Table of surface energy, band gap, ionisation energy and electron affinity for films that contain caesium

The table below lists the surface energy, band gap, ionisation energy and electron affinity of 9 films that contain caesium, calculated with PBEsol in GPAW.

```
crystal,crystal structure,film,surface energy (J/m²),band gap (eV),ionisation energy (eV),electron affinity (eV)
Cs4CuRhC4(11-20),P-3m1,8.4 Å,0.301,0.62,2.02,1.4
CsF(110),rock salt,6.3 Å,0.296,4.07,5.02,0.9
Cs2O(11-20),R-3m,6.2 Å,0.223,0.86,2.41,1.5
CsCuO(100),Cmcm,5.9 Å,0.185,0.77,1.98,1.2
Cs2PtH6(110),Fm-3m,6.3 Å,0.159,3.93,5.07,1.1
CsI(110),CsCl type,9.6 Å,0.131,3.37,4.92,1.5
Cs2TiBr3Cl3(11-20),R3m,11.1 Å,0.092,1.69,6.48,4.8
Cs2HfCl6(111),Fm-3m,6.0 Å,0.062,4.26,6.85,2.6
Cs2TeI6(111),Fm-3m,13.4 Å,0.060,1.34,5.68,4.3
```

Crystals with a higher ionisation energy generally have a larger band gap as well. The tendency does not hold for Cs2TiBr3Cl3(11-20) and CsF(110): Cs2TiBr3Cl3(11-20) has the higher ionisation energy of the two, 6.48 eV against 5.02 eV, but its band gap, 1.69 eV, is smaller than that of CsF(110), 4.07 eV. Similarly, Cs2TeI6(111) has a higher ionisation energy than CsI(110) (5.68 eV and 4.92 eV, respectively), whereas its band gap is smaller, at 1.34 eV against 3.37 eV for CsI(110). Of the crystals listed, Cs2HfCl6(111) has the largest band gap, at 4.26 eV, and Cs4CuRhC4(11-20) has the smallest, at 0.62 eV.